For 6 crystals of space group I4mm that contain germanium, we calculated the formation energy and lattice parameter a with optB88-vdW, running VASP. Here is what came out.

| crystal | formation energy (eV/atom) | a (Å) |
|---|---|---|
| CoW2Si3Ge3 | 0.062 | 3.302 |
| WSiGe | 0.009 | 3.303 |
| VW2Si3Ge3 | -0.044 | 3.281 |
| TaW2Si3Ge3 | -0.050 | 3.322 |
| HfW2Si3Ge3 | -0.075 | 3.324 |
| NbW2Si3Ge3 | -0.081 | 3.322 |

The lattice parameter a ranges from 3.281 Å for VW2Si3Ge3 up to 3.324 Å for HfW2Si3Ge3. Where the lattice parameter a is larger, the formation energy is usually lower. A case that breaks the pattern is CoW2Si3Ge3 next to VW2Si3Ge3. Its lattice parameter a is larger, 3.302 Å compared with 3.281 Å, and still its formation energy is higher, 0.062 eV/atom compared with -0.044 eV/atom.